Point defects in crystals that contain germanium: distance to the site's neighbours, change in volume per atom and substitution energy

Table contents: distance to the site's neighbours, change in volume per atom and substitution energy of 7 point defects in crystals that contain germanium, from MACE-MPA-0 calculations performed with MACE.

```json
[
  {"crystal": "GeSnTeS", "crystal structure": "R3m", "defect": "P-doped, cell of 28 atoms", "mean distance to neighbours (Å)": 2.8013, "change in volume (%)": -1.1, "substitution energy (eV)": 0.9},
  {"crystal": "Ge2SnTeSe2", "crystal structure": "P3m1", "defect": "In-doped, cell of 24 atoms", "mean distance to neighbours (Å)": 2.9160, "change in volume (%)": -0.8, "substitution energy (eV)": 0.0},
  {"crystal": "GeC7", "crystal structure": "P-43m", "defect": "Si-doped, cell of 64 atoms", "mean distance to neighbours (Å)": 1.7476, "change in volume (%)": -0.5, "substitution energy (eV)": -2.2},
  {"crystal": "Nb3Ge", "crystal structure": "Pm-3n", "defect": "In-doped, cell of 32 atoms", "mean distance to neighbours (Å)": 2.9702, "change in volume (%)": 1.5, "substitution energy (eV)": 1.4},
  {"crystal": "WSiGe", "crystal structure": "I4mm", "defect": "In-doped, cell of 27 atoms", "mean distance to neighbours (Å)": 2.7605, "change in volume (%)": 1.5, "substitution energy (eV)": 1.6},
  {"crystal": "Mg2SiGeN4", "crystal structure": "P2_1", "defect": "S-doped, cell of 32 atoms", "mean distance to neighbours (Å)": 2.3066, "change in volume (%)": 3.7, "substitution energy (eV)": 1.6},
  {"crystal": "MgGeN2", "crystal structure": "Pna2_1", "defect": "As-doped, cell of 32 atoms", "mean distance to neighbours (Å)": 2.3988, "change in volume (%)": 4.5, "substitution energy (eV)": 2.5}
]
```

The data show a general trend of change in volume per atom rising with substitution energy. P-doped GeSnTeS deviates from this trend: its substitution energy (0.9 eV) exceeds that of Si-doped GeC7 (-2.2 eV), yet its change in volume per atom (-1.1 %) is smaller than that of Si-doped GeC7 (-0.5 %). The substitution energy ranges from -2.2 eV for Si-doped GeC7 to 2.5 eV for As-doped MgGeN2.

Only neutral defects are considered. Atoms added or removed are taken from or returned to the pure elements.